### Crystals that contain cadmium: density and mean nearest-neighbour distance

This brief covers 14 crystals that contain cadmium. The density and mean nearest-neighbour distance in the table come from my rev-vdW-DF2 calculations in VASP 6.6.1.

| crystal | density (g/cm³) | mean nearest-neighbour distance (Å) |
|---|---|---|
| CdCu2PbO4 (P4mm) | 7.2 | 2.053 |
| CdCu2SnO4 (I4mm) | 6.9 | 2.063 |
| Cd4TeSe2S (P4mm) | 6.6 | 2.753 |
| CdPbAsCl (P3m1) | 6.5 | 2.873 |
| CdPbPCl (P3m1) | 6.3 | 2.816 |
| CdSiGe2Te5 (P3m1) | 6.3 | 2.884 |
| CdSn3Se4 (P4mm) | 6.0 | 2.795 |
| Mg2CdPbO4 (P4mm) | 5.9 | 2.103 |
| CdMoTeO6 (P-42_1m) | 5.6 | 1.880 |
| CdSe (wurtzite) | 5.5 | 2.664 |
| CdSiAsF (P3m1) | 4.7 | 2.363 |
| CdSiAsBr (P3m1) | 4.4 | 2.604 |
| CdSiAsCl (P3m1) | 4.1 | 2.534 |
| K2CdI2F2 (P4/mmm) | 3.8 | 2.660 |

The density is highest for CdCu2PbO4 and lowest for K2CdI2F2, at 7.2 g/cm³ and 3.8 g/cm³ respectively. I find no clear link between the mean nearest-neighbour distance and the density for these crystals. The 4 crystals that contain silicon have a mean density of 4.9 g/cm³. The others average 6.0 g/cm³.